Crystals of two elements: elastic constant C11, elastic constant C13 and formation energy

I computed elastic constant C11, elastic constant C13 and formation energy for 9 crystals of two elements with SevenNet-l3i5, using SevenNet. The results are in the table.

```
crystal,structure,C11 (GPa),C13 (GPa),formation energy (eV/atom)
AgRe4,I4/mmm,395,250.3,0.2451
CrNi4,I4/m,312,190.3,-0.0836
Ni2Pd,CdI2 type,276,109.8,0.0599
Co2Cu3,R-3m,267,126.3,0.0204
HfO2,rutile,263,151.7,-3.5340
Gd2O3,P-4m2,187,59.2,-3.2666
Pt2Sb,P4/nmm,139,132.7,-0.2773
CdTe,wurtzite,52,26.1,-0.4701
GeO2,P4_12_12,46,8.7,-1.6139
```

The formation energy ranges from −3.5340 eV/atom for HfO2 to 0.2451 eV/atom for AgRe4. Crystals with a higher formation energy mostly have a higher elastic constant C11 too. CdTe and HfO2 go against this. CdTe has the higher formation energy (−0.4701 eV/atom against −3.5340 eV/atom), yet its elastic constant C11 is lower: 52 GPa against 263 GPa.